The table below lists the mean nearest-neighbour distance and density of 10 crystals of 5 elements, all calculated with MACE-MPA-0 in MACE 0.3.16.

```
crystal,mean nearest-neighbour distance (Å),density (g/cm³)
K3Nb2Ag6PS12 (I222),2.4310,3.8
Al8In2Sb4AsP5 (Cm),2.4618,3.8
AlGaIn2As2P2 (Fmm2),2.4736,4.5
HfCd2Cu4SnS8 (Amm2),2.3750,4.9
Ba2Ca2ZnPd3O8 (P4/mmm),2.1412,5.6
LaLuScAlO6 (R3),2.0427,6.2
BaSr2Sn4PbO12 (I4/mmm),2.2210,7.0
NdTaZnPbO6 (F-43m),2.1671,8.7
Ni2PdPtSiGe3 (Pm),2.3978,9.3
Fe2CoNi2Pd2Pt (Pmmm),2.5964,11.0
```

We find no obvious pattern linking the density to the mean nearest-neighbour distance across the table. The mean density reaches 4.0 g/cm³ in the 3 crystals that contain phosphorus and 7.5 g/cm³ in the remaining crystals.